**Maximum atomic spin moment and gap between filled and empty levels of germanium vacancies from calculation**

I ran r2SCAN calculations in VASP for 8 germanium vacancies, and the table gives the maximum atomic spin moment and gap between filled and empty levels that came out of them.

| crystal | crystal structure | defect | max. spin moment of an atom (μB) | gap between filled and empty levels (eV) |
|---|---|---|---|---|
| MgZnGe4O10 | Amm2 | Ge vacancy (site 2 of 2), cell of 47 atoms | 0.862 | 0.24 |
| Si7Ge | Pm | Ge vacancy, cell of 31 atoms | 0.222 | 0.00 |
| Ge3SnO8 | P2 | Ge vacancy (site 1 of 3), cell of 23 atoms | 0.644 | 0.77 |
| SiGe3Sn2N8 | R3m | Ge vacancy, cell of 27 atoms | 0.556 | 0.00 |
| GeSnO4 | Cmmm | Ge vacancy, cell of 23 atoms | 0.517 | 0.00 |
| K2GeAs2 | Ibam | Ge vacancy, cell of 29 atoms | 0.380 | 0.00 |
| Si3Ge3N8 | Cc | Ge vacancy (site 1 of 3), cell of 27 atoms | 0.707 | 0.55 |
| Ge2SnN4 | P2_1/m | Ge vacancy (site 1 of 2), cell of 27 atoms | 0.639 | 0.46 |

On the whole, the maximum atomic spin moment is larger where the gap between filled and empty levels is larger, though not in every case. The Ge vacancy in Ge3SnO8 and the Ge vacancy in MgZnGe4O10 go against this: with 0.77 eV against 0.24 eV, the Ge vacancy in Ge3SnO8 has the larger gap between filled and empty levels, while its maximum atomic spin moment (0.644 μB) is smaller than that of the Ge vacancy in MgZnGe4O10 (0.862 μB).